For 12 films with (11-20) faces we calculated the density of states near the Fermi level and work function with PBEsol in CP2K. The values are set out in the following table. Relaxed structures from r2SCAN served as the starting point for these calculations.

```
crystal          crystal structure    film  DOS within 0.2 eV of the Fermi level (states/eV per atom)  work function (eV)
NiRu(11-20)                   R-3m   6.5 Å                                                       1.77               4.725
SrPdP(11-20)              P6_3/mmc  10.2 Å                                                       0.72               3.664
TaSi2(11-20)                P6_222   4.0 Å                                                       0.59               4.852
Co2NiSi6(11-20)              P-3m1   3.8 Å                                                       0.53               4.853
V3Al2WC2(11-20)               P3m1   4.4 Å                                                       0.52               4.139
SrPt2Si(11-20)              P6_222   7.2 Å                                                       0.50               3.837
SrAlGe(11-20)                P-6m2   8.6 Å                                                       0.50               3.717
TaMoCN(11-20)                P-6m2   7.3 Å                                                       0.49               4.061
TaNbC2(11-20)                 R-3m   7.9 Å                                                       0.47               4.064
HfP(11-20)                P6_3/mmc   3.6 Å                                                       0.40               5.068
MoSiC2(11-20)                  R3m   6.2 Å                                                       0.30               4.644
NbSi3C4(11-20)                 R3m   4.7 Å                                                       0.22               4.649
```

The work function and the density of states near the Fermi level do not appear to be related in any consistent way here.